Maximum atomic spin moment, maximum gap near the Fermi level and change in volume per atom of point defects in crystals that contain oxygen, calculated values

Calculations with PBEsol in VASP 6.6.1 supply the maximum atomic spin moment, maximum gap near the Fermi level and change in volume per atom of the 8 point defects in crystals that contain oxygen shown below.

```
crystal    crystal structure                      defect  max. spin moment of an atom (μB)  max. gap near the Fermi level (eV)  change in volume (%)
Si3GeO8                 Immm  Fe-doped, cell of 36 atoms                               1.6                                0.79                   1.0
InGaZnO4                 R3m  Cd-doped, cell of 28 atoms                               0.2                                0.92                   2.9
Si2SnO6                   C2   P-doped, cell of 36 atoms                               0.4                                1.11                   3.3
ScAl2GaO6               Imm2   N-doped, cell of 40 atoms                               0.5                                1.19                   0.9
TiZnO3                   R3c  Al-doped, cell of 40 atoms                               0.2                                2.83                  -0.9
AlGaO3                  C2/m                    16.7% Ti                               0.8                                3.39                   1.1
Sc2AlInO6                 R3  Mg-doped, cell of 40 atoms                               0.1                                3.82                  -0.5
SiO2                P4_32_12                     12.5% B                               0.2                                5.40                  -6.4
```

Taken as a whole, the table shows a smaller change in volume per atom for crystals whose maximum gap near the Fermi level is larger. Compare P-doped Si2SnO6 and Fe-doped Si3GeO8: the maximum gap near the Fermi level is larger for P-doped Si2SnO6 (1.11 eV against 0.79 eV), whereas the change in volume per atom of P-doped Si2SnO6 is larger (3.3 % against 1.0 %). This does not follow the tendency. Another departure concerns AlGaO3 with 16.7% Ti and N-doped ScAl2GaO6. Although AlGaO3 with 16.7% Ti possesses the larger maximum gap near the Fermi level of the two, 3.39 eV as opposed to 1.19 eV, its change in volume per atom of 1.1 % is larger than that of N-doped ScAl2GaO6, which is 0.9 %. At the upper end of the range in change in volume per atom stands P-doped Si2SnO6, with 3.3 %. At the lower end stands SiO2 with 12.5% B, with -6.4 %.